Calculated Debye temperature and bulk modulus of crystals that contain titanium

For 15 crystals that contain titanium, the table gives Debye temperature and bulk modulus. The values come from LDA calculations that I run in VASP 6.6.1. The mean atomic mass is taken from the formula, not from the calculations.

| crystal | structure | elastic Debye temperature (K) | bulk modulus (GPa) | mean atomic mass (u) |
|---|---|---|---|---|
| Ti3Hg | Cu3Au type | 332 | 139 | 86.05 |
| Ti2AlMo | Heusler | 377 | 170 | 54.67 |
| Ti2NiPtGe2 | P-4m2 | 396 | 174 | 82.46 |
| TiC | zinc blende | 418 | 181 | 29.94 |
| BaSrZrTiO6 | F-43m | 599 | 186 | 46.00 |
| BaSrTi2O6 | Fm-3m | 671 | 198 | 41.67 |
| TiSiC2 | P-4m2 | 669 | 200 | 24.99 |
| TiSi2C3 | I-4m2 | 729 | 206 | 23.34 |
| TiInN2 | P4/mmm | 589 | 233 | 47.68 |
| TiNbRu2 | Heusler | 375 | 259 | 85.73 |
| TiB2 | P6/mmm | 1246 | 280 | 23.16 |
| TiAlN2 | P4/mmm | 1037 | 289 | 25.72 |
| TiV2B6 | R-3m | 1205 | 301 | 23.85 |
| Hf3TiN4 | Pm-3m | 583 | 307 | 79.92 |
| HfTi3N4 | Pm-3m | 773 | 314 | 47.26 |

Crystals with a higher Debye temperature mostly have a lower mean atomic mass, though not without exception. Compare HfTi3N4 with TiC. The Debye temperature is 773 K for HfTi3N4 and 418 K for TiC. The mean atomic mass is 47.26 u and 29.94 u. So HfTi3N4 has the higher Debye temperature and yet the higher mean atomic mass. I find the same kind of exception when I compare TiAlN2 with TiSi2C3. With 1037 K against 729 K, TiAlN2 has the higher Debye temperature, and still its mean atomic mass is higher: 25.72 u, where TiSi2C3 gives 23.34 u.